# Table of net spin moment per atom and mean nearest-neighbour distance: crystals that contain iron

For 15 crystals that contain iron we have calculated the net spin moment per atom and mean nearest-neighbour distance with PBE, and the runs were done in the unnamed plane-wave code. The results are tabulated below.

| crystal | net moment per atom (μB) | mean nearest-neighbour distance (Å) |
|---|---|---|
| FeCoB2 (Cc) | 0.254 | 1.963 |
| FeCo2MoP2 (P-62m) | 0.436 | 2.247 |
| Fe2P3H3O9 (P6_3/m) | 0.588 | 1.542 |
| CaLaFe2O6 (Fm-3m) | 0.645 | 2.068 |
| Cr3Fe3Sn2 (P-6m2) | 0.896 | 2.470 |
| MnFeC2O6 (R-3) | 0.900 | 1.474 |
| FeCo3 (P4/mmm) | 0.999 | 2.476 |
| Fe2Ni5 (Immm) | 1.219 | 2.491 |
| MnFeCoNi5 (P4/mmm) | 1.301 | 2.494 |
| FeCoPd2 (F-43m) | 1.353 | 2.619 |
| Fe7Sn4 (P-6m2) | 1.398 | 2.527 |
| Fe2Pd (P-3m1) | 1.974 | 2.624 |
| Fe7Co4Pd3 (P4/mmm) | 2.005 | 2.534 |
| Fe6Co5Ni (Pmmm) | 2.176 | 2.460 |
| Fe5Pt (Cmmm) | 2.310 | 2.510 |

Where the net spin moment per atom is larger, the mean nearest-neighbour distance is mostly larger as well, though not in every case. Compare MnFeC2O6 and FeCo2MoP2. Although MnFeC2O6 has the larger net spin moment per atom (0.900 μB, with 0.436 μB for FeCo2MoP2), its mean nearest-neighbour distance is smaller, at 1.474 Å against 2.247 Å. Cr3Fe3Sn2 and MnFeC2O6 have almost the same net spin moment per atom (0.896 μB and 0.900 μB), yet their values of mean nearest-neighbour distance differ clearly: 2.470 Å against 1.474 Å.